Below are 11 crystals that contain sodium with their minimum direct gaps, as calculated in Quantum ESPRESSO with r2SCAN. All geometries were relaxed with PBE beforehand. Keep in mind that the mean atomic mass is worked out from the formula alone.

```
crystal	structure	minimum direct gap (eV)	mean atomic mass (u)
NaLiSO	P3m1	0.6	19.50
Na3ClO	Pm-3m	2.5	24.08
NaLiV2O4	P-3m1	1.3	24.48
NaS	P-62m	2.0	27.52
NaNb2HO6	R3	3.3	30.58
NaNbS2	P6_3/mmc	1.5	45.00
NaHO	Cmcm	3.4	13.33
NaCl	rock salt	5.8	29.22
NaCuO	I4/mmm	1.6	34.18
NaCu3SO	R3m	2.1	43.61
KNa7B4O10	P1	4.2	18.33
```

In terms of minimum direct gap, NaLiSO sits at the low end with 0.6 eV and NaCl at the high end with 5.8 eV. The minimum direct gap and the mean atomic mass show no obvious trend against each other in this set.